Listed are 8 crystals that contain magnesium with their minimum direct gaps, as calculated by G0W0@PBE in VASP 6.6.1. The geometries were taken from an earlier relaxation with PBE. The mean atomic mass is not a result of the calculations but follows from the formula.

| crystal | structure | mean atomic mass (u) | minimum direct gap (eV) |
|---|---|---|---|
| Mg2FeH6 | Fm-3m | 12.28 | 2.9 |
| MgO | rock salt | 20.15 | 6.8 |
| Mg3ZnO4 | P4/mmm | 25.29 | 5.3 |
| Mg3ZnO4 | P3m1 | 25.29 | 3.9 |
| Mg3CdO4 | Pm-3m | 31.17 | 4.6 |
| MgZn3O4 | I-42m | 35.56 | 2.7 |
| BaMgF4 | P4/mmm | 39.60 | 8.5 |
| Mg3Sb2 | Pn-3m | 63.29 | 0.9 |

The minimum direct gap is largest for BaMgF4, with 8.5 eV, and smallest for Mg3Sb2, with 0.9 eV. The mean atomic mass and the minimum direct gap do not appear to be related in any clear way here.